Calculated lattice parameter a and formation energy for crystals of space group P-4 that contain arsenic

For 6 crystals of space group P-4 that contain arsenic I computed the lattice parameter a and formation energy using r2SCAN as implemented in VASP. The values are collected below.

| crystal | a (Å) | formation energy (eV/atom) |
|---|---|---|
| MgGeSbAs | 6.20 | -0.23 |
| CdPbAsP | 6.11 | -0.02 |
| ZnSnSbAs | 6.10 | -0.16 |
| MgGeAsP | 5.86 | -0.38 |
| ZnSnAsP | 5.75 | -0.26 |
| ZnSiAsP | 5.49 | -0.33 |

As a rule, a larger lattice parameter a goes with a higher formation energy in this table. An exception I find is MgGeSbAs, whose lattice parameter a (6.20 Å) is larger than that of CdPbAsP (6.11 Å) while its formation energy (-0.23 eV/atom) is lower than that of CdPbAsP (-0.02 eV/atom). Of all entries, MgGeSbAs comes out with the largest lattice parameter a (6.20 Å), while ZnSiAsP has the smallest (5.49 Å). Mean lattice parameter a: 5.78 Å over the 3 crystals that contain zinc, 6.06 Å over the rest.